### Elastic constant C13, maximum zone-centre phonon frequency without LO shift and elastic constant C44 across crystals of space group P-6m2 that contain nitrogen

Here we have 14 crystals of space group P-6m2 that contain nitrogen, and the table gives their elastic constant C13, maximum zone-centre phonon frequency without LO shift and elastic constant C44 as we calculate them with PET-OMAD-S in UPET. We work out the mean atomic mass from the formula, so it isn't a result of the calculations.

| crystal | C13 (GPa) | max. phonon at Γ, no LO shift (cm⁻¹) | C44 (GPa) | mean atomic mass (u) |
|---|---|---|---|---|
| NbRuCN | 168.4 | 593.87 | 37.6 | 55 |
| AlGaPN | 72.0 | 578.09 | 54.2 | 35 |
| Ti4ZnSnN2 | 84.3 | 593.01 | 81.7 | 50 |
| InBN2 | 112.5 | 826.38 | 87.2 | 38 |
| Ti4AlInN2 | 84.7 | 604.55 | 97.8 | 45 |
| Zr3MoN4 | 174.6 | 621.40 | 121.9 | 53 |
| TaW4CN4 | 250.7 | 669.48 | 139.9 | 98 |
| ZrNb2MoN4 | 191.4 | 646.49 | 156.6 | 54 |
| ZrTaNb2N4 | 177.9 | 653.51 | 161.1 | 64 |
| Hf2Ta2CN3 | 219.8 | 602.79 | 187.2 | 97 |
| Ta3VN4 | 152.6 | 620.84 | 188.2 | 81 |
| NbMo2CN2 | 200.7 | 661.62 | 196.0 | 54 |
| W3Mo5N8 | 242.1 | 619.18 | 211.1 | 71 |
| WMo3N4 | 230.2 | 639.13 | 223.6 | 66 |

Mean atomic mass and elastic constant C13 tend to move together here: a higher mean atomic mass usually comes with a higher elastic constant C13. Not every pair follows it. Ta3VN4 has a mean atomic mass of 81 u and NbMo2CN2 one of 54 u, but the elastic constant C13 of Ta3VN4 is 152.6 GPa, which is lower than the 200.7 GPa of NbMo2CN2. Of all these crystals, AlGaPN shows the lowest elastic constant C13 at 72.0 GPa, while TaW4CN4 reaches 250.7 GPa, the highest elastic constant C13 here.